We calculated the elastic constant C11, elastic constant C12 and elastic constant C44 of 10 crystals of three elements with PBEsol, running the unnamed code, and the values are set out in the table below.

| crystal | structure | C11 (GPa) | C12 (GPa) | C44 (GPa) |
|---|---|---|---|---|
| Hf4CN2 | I4/mmm | 427.76 | 160 | 131 |
| Ti2CO | R-3m | 442.92 | 147 | 152 |
| TaAlC2 | R-3m | 542.33 | 134 | 102 |
| Al2RhRu | P4/mmm | 380.91 | 131 | 128 |
| TiNiGe | half-Heusler | 265.86 | 109 | 101 |
| Nb2Al3Pt | P6_3/mmc | 315.24 | 85 | 106 |
| In2BP3 | P3m1 | 102.93 | 59 | 34 |
| Ga5Sb4As | R3m | 100.98 | 34 | 29 |
| MgGeBi2 | I-42d | 48.55 | 32 | 16 |
| Mg2TeSe | R3m | 62.33 | 31 | 11 |

Of all the crystals listed, TaAlC2 had the highest elastic constant C11 and MgGeBi2 the lowest. Where the elastic constant C11 was higher, the elastic constant C12 was mostly higher too. One exception was TaAlC2: its elastic constant C11 was higher than that of Hf4CN2 (542.33 GPa against 427.76 GPa), yet its elastic constant C12, 134 GPa, was lower than the 160 GPa of Hf4CN2.